Calculations with PBE in VASP gave effective hole mass, effective electron mass and band gap for 18 crystals of four elements. The results are listed below.

```json
[
  {"crystal": "Tl2SnPbI6", "structure": "P4/m", "hole mass (mₑ)": 0.179, "electron mass (mₑ)": 0.164, "band gap (eV)": 1.09},
  {"crystal": "AlGaInP3", "structure": "Cc", "hole mass (mₑ)": 0.238, "electron mass (mₑ)": 0.121, "band gap (eV)": 1.56},
  {"crystal": "Al3InAs2P2", "structure": "P1", "hole mass (mₑ)": 0.265, "electron mass (mₑ)": 0.363, "band gap (eV)": 1.52},
  {"crystal": "Al6BAs6P", "structure": "Imm2", "hole mass (mₑ)": 0.282, "electron mass (mₑ)": 0.240, "band gap (eV)": 0.97},
  {"crystal": "Zn5HgSe3S3", "structure": "P3m1", "hole mass (mₑ)": 0.296, "electron mass (mₑ)": 0.096, "band gap (eV)": 0.74},
  {"crystal": "MgCd3SeS3", "structure": "Pm", "hole mass (mₑ)": 0.391, "electron mass (mₑ)": 0.147, "band gap (eV)": 1.25},
  {"crystal": "AlGa3In2N6", "structure": "P3m1", "hole mass (mₑ)": 0.401, "electron mass (mₑ)": 0.101, "band gap (eV)": 0.46},
  {"crystal": "MgZn6CdS8", "structure": "P-42m", "hole mass (mₑ)": 0.405, "electron mass (mₑ)": 0.175, "band gap (eV)": 1.95},
  {"crystal": "Cs2Cd2I3Cl3", "structure": "P-4m2", "hole mass (mₑ)": 0.619, "electron mass (mₑ)": 0.149, "band gap (eV)": 0.31},
  {"crystal": "RbAgIBr", "structure": "R3m", "hole mass (mₑ)": 0.875, "electron mass (mₑ)": 0.280, "band gap (eV)": 2.10},
  {"crystal": "HfSnPb2O6", "structure": "I4/m", "hole mass (mₑ)": 1.015, "electron mass (mₑ)": 0.319, "band gap (eV)": 2.40},
  {"crystal": "Cs2Na2TeS", "structure": "P4mm", "hole mass (mₑ)": 1.099, "electron mass (mₑ)": 0.253, "band gap (eV)": 2.04},
  {"crystal": "Li2Ta2PbO7", "structure": "I4/mmm", "hole mass (mₑ)": 1.116, "electron mass (mₑ)": 0.458, "band gap (eV)": 2.22},
  {"crystal": "Na3CaYSe4", "structure": "P-43m", "hole mass (mₑ)": 1.201, "electron mass (mₑ)": 0.381, "band gap (eV)": 2.48},
  {"crystal": "Si2GeSnO8", "structure": "Amm2", "hole mass (mₑ)": 1.492, "electron mass (mₑ)": 0.291, "band gap (eV)": 1.81},
  {"crystal": "Hf2SiGeO8", "structure": "C2/m", "hole mass (mₑ)": 1.787, "electron mass (mₑ)": 0.384, "band gap (eV)": 1.52},
  {"crystal": "ZrIn2SnO6", "structure": "R32", "hole mass (mₑ)": 1.858, "electron mass (mₑ)": 0.894, "band gap (eV)": 1.26},
  {"crystal": "Li2NbBiO6", "structure": "R32", "hole mass (mₑ)": 4.629, "electron mass (mₑ)": 0.599, "band gap (eV)": 1.26}
]
```

ZrIn2SnO6 has the largest effective electron mass in the table, 0.894 mₑ. The smallest effective electron mass belongs to Zn5HgSe3S3, with 0.096 mₑ. Crystals with a larger effective hole mass mostly have a larger effective electron mass as well. Cs2Cd2I3Cl3 does not follow this. Its effective hole mass is larger than that of Al3InAs2P2, 0.619 mₑ against 0.265 mₑ. Yet its effective electron mass is smaller: 0.149 mₑ against 0.363 mₑ. Zn5HgSe3S3 and Tl2SnPbI6 form a further exception. Zn5HgSe3S3 has the larger effective hole mass (0.296 mₑ, with 0.179 mₑ for Tl2SnPbI6). Its effective electron mass is nevertheless smaller (0.096 mₑ, with 0.164 mₑ for Tl2SnPbI6). The crystals that contain oxygen number 6. Their effective electron mass is 0.491 mₑ on average, against 0.206 mₑ for the others.